# Computed defect formation energy and density of states near the Fermi level of some point defects in crystals that contain germanium

Calculations with PBE in VASP give the defect formation energy and density of states near the Fermi level of the 13 point defects in crystals that contain germanium collected in the table.

| crystal | crystal structure | defect | defect formation energy (eV) | DOS within 0.4 eV of the Fermi level (states/eV per atom) |
|---|---|---|---|---|
| Ti5Ge3 | P6_3/mcm | Ti vacancy (8-fold site), cell of 31 atoms | 2.228 | 0.82 |
| CaGa2GeTe | P6_3mc | O interstitial, cell of 31 atoms | −3.616 | 0.10 |
| W3Si5Ge | Fmm2 | Si vacancy (next to 3 Ge, 2 Si and 5 W), cell of 26 atoms | 1.956 | 0.35 |
| Ge7Sn | Amm2 | Sn-on-Ge antisite (site 5 of 5), cell of 32 atoms | 0.019 | 0.07 |
| Si5Ge2C3 | R3m | Ge-on-Si antisite (site 5 of 5), cell of 30 atoms | 0.586 | 0.22 |
| Si2Ge3C3 | P3m1 | C vacancy (site 1 of 3), cell of 31 atoms | 0.237 | 0.18 |
| Si5GeC4 | Imm2 | C vacancy (site 2 of 2), cell of 29 atoms | 3.232 | 0.12 |
| Ge3C | P3m1 | C vacancy, cell of 35 atoms | −0.636 | 0.21 |
| Si2Ge5Sn | P3m1 | Ge vacancy (site 4 of 5), cell of 31 atoms | 2.062 | 0.21 |
| SrPd2Ge2 | I4/mmm | Ge vacancy, cell of 24 atoms | 1.636 | 0.52 |
| Si6GeSnC6 | R3m | Si vacancy (site 3 of 6), cell of 41 atoms | 5.946 | 0.20 |
| Ge3Sn | P-4m2 | Ge vacancy (next to 4 Ge), cell of 31 atoms | 2.212 | 0.29 |
| NiPt3Si3Ge | Pm | Si-on-Ge antisite, cell of 32 atoms | −0.481 | 0.30 |

There is no obvious connection here between defect formation energy and density of states near the Fermi level. The Ti vacancy in Ti5Ge3 and the Ge vacancy in Ge3Sn have nearly the same defect formation energy (2.228 eV and 2.212 eV), but clearly different density of states near the Fermi level (0.82 states/eV per atom and 0.29 states/eV per atom). All defects considered here are neutral. Their energies are given for atoms exchanged with the pure elements.